Listed here are 18 crystals that contain oxygen with their band gaps. The values were calculated with r2SCAN, using Quantum ESPRESSO. The calculations start from structures relaxed beforehand with PBE. The column of mean atomic mass is fixed by the formula of each crystal and is not a computed result.

| crystal | structure | band gap (eV) | mean atomic mass (u) |
|---|---|---|---|
| MgZn2O3 | P3m1 | 1.6 | 34 |
| RbNbO3 | cubic perovskite | 1.8 | 45 |
| BaReO3 | cubic perovskite | 0.0 | 74 |
| LiNbO3 | P4/mbm | 2.2 | 30 |
| HfO2 | I4_1/amd | 4.6 | 70 |
| TiSiO4 | P-6m2 | 4.4 | 23 |
| Sr2TiRuO6 | I4/m | 0.0 | 42 |
| BaCaZr2O6 | P4/mmm | 3.8 | 46 |
| LaScAl2O6 | P-3m1 | 4.0 | 33 |
| ZrHfO4 | I4_1/a | 4.7 | 56 |
| LaMg2TaO6 | R-3 | 4.4 | 46 |
| SrZrO3 | cubic perovskite | 3.9 | 45 |
| Nb2O5 | Cmmm | 1.9 | 38 |
| Ba2ZrO4 | I4/mmm | 3.6 | 61 |
| Li2TiO3 | C2/c | 3.0 | 18 |
| CsYWMoO8 | P3m1 | 4.6 | 52 |
| MgO | P6_3/mmc | 3.9 | 20 |
| Sr2ZrTiO6 | P4mm | 2.4 | 41 |

The band gap and the mean atomic mass show no clear relation in this table. Calculations of this kind do not show whether all of these crystals can be made, and some exist only on paper.